Using VASP 6.6.1 with r2SCAN+rVV10, the distance to the site's neighbours and maximum gap near the Fermi level of 12 point defects in crystals that contain sulfur were calculated, and they are listed in the following table.

| crystal | crystal structure | defect | mean distance to neighbours (Å) | max. gap near the Fermi level (eV) |
|---|---|---|---|---|
| HgPbS2 | R3m | 12.5% As | 2.5994 | 0.55 |
| ZrHfS4 | P-3m1 | Cl-doped, cell of 24 atoms | 2.6742 | 1.17 |
| BaS | rock salt | 25% La | 3.1185 | 1.79 |
| PtS2 | CdI2 type | 2.78% Sb | 2.6171 | 0.28 |
| PdGeS3 | C2/m | 16.7% Pt | 2.3285 | 1.31 |
| Mo2Te3S | Imm2 | 8.33% Bi | 2.8674 | 0.22 |
| Ge2SeS | Pm | 12.5% As | 2.5147 | 0.87 |
| Hf2TiS6 | C2/m | Bi-doped, cell of 36 atoms | 2.7367 | 0.96 |
| Mo2TeSe2S | P3m1 | I-doped, cell of 24 atoms | 2.7621 | 0.65 |
| Ge4Se3S | Pm | 12.5% Ga | 2.5040 | 0.41 |
| SnS2 | CdI2 type | As-doped, cell of 27 atoms | 2.5112 | 0.95 |
| W2Te2SeS | P3m1 | As-doped, cell of 24 atoms | 2.5369 | 0.32 |

In this table, the maximum gap near the Fermi level and the distance to the site's neighbours show no clear relation. On average, the maximum gap near the Fermi level is 0.40 eV for the 3 crystals that contain tellurium and 0.92 eV for the rest.